Calculated degree of spin polarisation near the Fermi level, net spin moment per atom and density of states near the Fermi level of crystals of four elements

For 7 crystals of four elements, the degree of spin polarisation near the Fermi level, net spin moment per atom and density of states near the Fermi level were calculated in FLEUR MaX-R8.1 with PBE. The results are tabulated here. Mean atomic mass is taken from the formula, not from the calculations.

```
crystal	structure	degree of spin polarisation (%)	net moment per atom (μB)	mean atomic mass (u)	DOS within 0.2 eV of the Fermi level (states/eV per atom)
Al5CoNi3Ru	Amm2	4.32	0.091	47.10	0.5
HfTi2VN4	P2/m	5.14	0.108	47.65	0.4
Mn6GaInC2	P4/mmm	42.80	0.968	53.82	0.8
VFeCoGe	F-43m	83.46	0.493	59.59	0.5
AlRuBi2O6	P4/mmm	17.58	0.106	64.20	0.3
MnFeNi4Pt2	Pmm2	32.14	1.234	91.96	0.7
MnCoNi4Pt2	Pmm2	61.21	1.121	92.35	1.1
```

Of all entries, MnFeNi4Pt2 shows the largest net spin moment per atom (1.234 μB) and Al5CoNi3Ru the smallest net spin moment per atom (0.091 μB). In most cases, the net spin moment per atom is larger where the density of states near the Fermi level is higher.

Al5CoNi3Ru runs against this: its density of states near the Fermi level is higher than that of HfTi2VN4 (0.5 states/eV per atom against 0.4 states/eV per atom), yet its net spin moment per atom is smaller (0.091 μB against 0.108 μB). Of the listed crystals, 3 contain manganese. Their mean net spin moment per atom is 1.108 μB, against 0.200 μB for the remainder.